Calculated minimum direct gap, electron affinity and ionisation energy of films that contain aluminium

We calculated the minimum direct gap, electron affinity and ionisation energy of 17 films that contain aluminium with PBEsol. The runs were done in GPAW. The table shows the results. The crystal structures were relaxed beforehand with a different method, PBE.

<table>
<tr><th>crystal</th><th>crystal structure</th><th>film</th><th>minimum direct gap (eV)</th><th>electron affinity (eV)</th><th>ionisation energy (eV)</th></tr>
<tr><td>AlInSbAs(11-20)</td><td>R3m</td><td>4.4 Å</td><td>1.6</td><td>3.77</td><td>5.21</td></tr>
<tr><td>AlB2P3(11-20)</td><td>P3m1</td><td>3.4 Å</td><td>1.5</td><td>4.21</td><td>5.68</td></tr>
<tr><td>Al4GaAs2P3(100)</td><td>Imm2</td><td>7.9 Å</td><td>1.3</td><td>4.27</td><td>5.55</td></tr>
<tr><td>AlN(10-10)</td><td>wurtzite</td><td>10.8 Å</td><td>2.7</td><td>3.07</td><td>5.71</td></tr>
<tr><td>Al2GaSb3(11-20)</td><td>P3m1</td><td>4.4 Å</td><td>1.5</td><td>3.57</td><td>4.93</td></tr>
<tr><td>AlAgSeS(010)</td><td>Cc</td><td>12.5 Å</td><td>1.7</td><td>4.19</td><td>5.81</td></tr>
<tr><td>Al2AsP(010)</td><td>Cm</td><td>6.0 Å</td><td>0.3</td><td>5.16</td><td>5.46</td></tr>
<tr><td>Al3SbAs2(11-20)</td><td>P3m1</td><td>8.3 Å</td><td>1.2</td><td>4.25</td><td>5.14</td></tr>
<tr><td>GaAlN2(11-20)</td><td>–</td><td>8 Å, Ga at the surface</td><td>2.1</td><td>3.69</td><td>5.76</td></tr>
<tr><td>ScAlInN3(100)</td><td>–</td><td>10 Å, Sc at the surface</td><td>1.4</td><td>2.08</td><td>3.51</td></tr>
<tr><td>AlGa4P5(100)</td><td>Imm2</td><td>3.9 Å</td><td>2.0</td><td>3.77</td><td>5.74</td></tr>
<tr><td>AlGaInAs3(010)</td><td>Cm</td><td>8.3 Å</td><td>1.2</td><td>3.92</td><td>5.13</td></tr>
<tr><td>Al4GaAs5(100)</td><td>Imm2</td><td>8.1 Å</td><td>1.1</td><td>4.18</td><td>5.32</td></tr>
<tr><td>AlSb(110)</td><td>zinc blende</td><td>13.2 Å</td><td>1.2</td><td>4.21</td><td>4.88</td></tr>
<tr><td>AlGa2P3(11-20)</td><td>P3m1</td><td>7.8 Å</td><td>1.5</td><td>4.28</td><td>5.54</td></tr>
<tr><td>AlGaO3(100)</td><td>C2/m</td><td>11.8 Å</td><td>2.9</td><td>3.95</td><td>6.88</td></tr>
<tr><td>AlIn2As3(010)</td><td>Cc</td><td>12.8 Å</td><td>0.9</td><td>4.09</td><td>4.95</td></tr>
</table>

The minimum direct gap is largest for AlGaO3(100) (2.9 eV) and smallest for Al2AsP(010) (0.3 eV). The ionisation energy and the minimum direct gap tend to rise together. A higher ionisation energy mostly goes with a larger minimum direct gap. One exception is Al2AsP(010). It has a higher ionisation energy than ScAlInN3(100) (5.46 eV against 3.51 eV), but a smaller minimum direct gap (0.3 eV against 1.4 eV). Al2AsP(010) and AlGa2P3(11-20) have nearly the same ionisation energy, 5.46 eV and 5.54 eV. Their minimum direct gap differs clearly: 0.3 eV against 1.5 eV. Mean minimum direct gap of the 7 crystals that contain arsenic: 1.1 eV. Mean minimum direct gap of the others: 1.9 eV.